Computed bulk modulus and mean nearest-neighbour distance across crystals that contain mercury

For 12 crystals that contain mercury, the table gives bulk modulus and mean nearest-neighbour distance. The values come from MACE-MPA-0 calculations that I run in MACE 0.3.16.

```
crystal,structure,bulk modulus (GPa),mean nearest-neighbour distance (Å)
HgPb2B2O6,R-3m,88.37,1.729
ZnFe6HgC2,Fm-3m,222.25,2.078
Mg2ZnHgO4,P4/mmm,135.90,2.256
MgHgS2,P-4m2,51.56,2.507
Zn3CdHg2Se6,Cm,46.12,2.544
Mg3ZnHg2Se6,P1,44.38,2.573
Mg2ZnHgTe4,I-42m,36.91,2.754
KNi2Hg9,P6/mmm,27.65,2.868
Mg2In2HgSn,Pm,37.81,3.100
LuHg,CsCl type,71.01,3.158
BaSr3Hg2Bi4,Cm,28.02,3.176
Ba2SrCa3Hg4,Pm,22.82,3.311
```

- Ba2SrCa3Hg4 has the largest mean nearest-neighbour distance in the table, 3.311 Å, and HgPb2B2O6 the smallest, 1.729 Å.
- The bulk modulus and the mean nearest-neighbour distance mostly run against each other. A higher bulk modulus usually comes with a smaller mean nearest-neighbour distance.
- LuHg and Mg3ZnHg2Se6 go against this: LuHg has the higher bulk modulus (71.01 GPa against 44.38 GPa), yet its mean nearest-neighbour distance is larger, 3.158 Å against 2.573 Å.